# Surface energy, net spin moment per atom and work function for a set of films with (111) faces

Below are calculated values of the surface energy, net spin moment per atom and work function for 7 films with (111) faces. The method is PBE, and the program is SIESTA.

```
crystal     crystal structure    film  surface energy (J/m²)  net moment per atom (μB)  work function (eV)
Fe3Pd(111)         Cu3Au type   6.5 Å                   2.01                     2.303               4.530
Ni3Pt(111)         Cu3Au type   8.4 Å                   2.09                     0.668               4.923
Fe3Pt(111)         Cu3Au type   4.3 Å                   2.12                     2.369               4.661
FeNi3(111)         Cu3Au type   6.1 Å                   2.31                     1.292               4.872
Ni(111)                   fcc   6.1 Å                   2.34                     0.736               4.792
Fe3Ni(111)         Cu3Au type   4.1 Å                   2.38                     2.260               4.528
Co(111)                   fcc  14.2 Å                   2.48                     1.681               4.710
```

At the top of the range in work function stands Ni3Pt(111), with 4.923 eV. At the bottom stands Fe3Ni(111), with 4.528 eV. The table shows an inverse link. A larger work function mostly comes with a smaller net spin moment per atom. The tendency fails for Fe3Pt(111) and Fe3Ni(111). Of the two, Fe3Pt(111) has the larger work function, with 4.661 eV against 4.528 eV. But the net spin moment per atom of Fe3Pt(111) is larger: 2.369 μB against 2.260 μB. The mean work function is 4.648 eV for the 4 crystals that contain iron. It is 4.808 eV for the remaining crystals.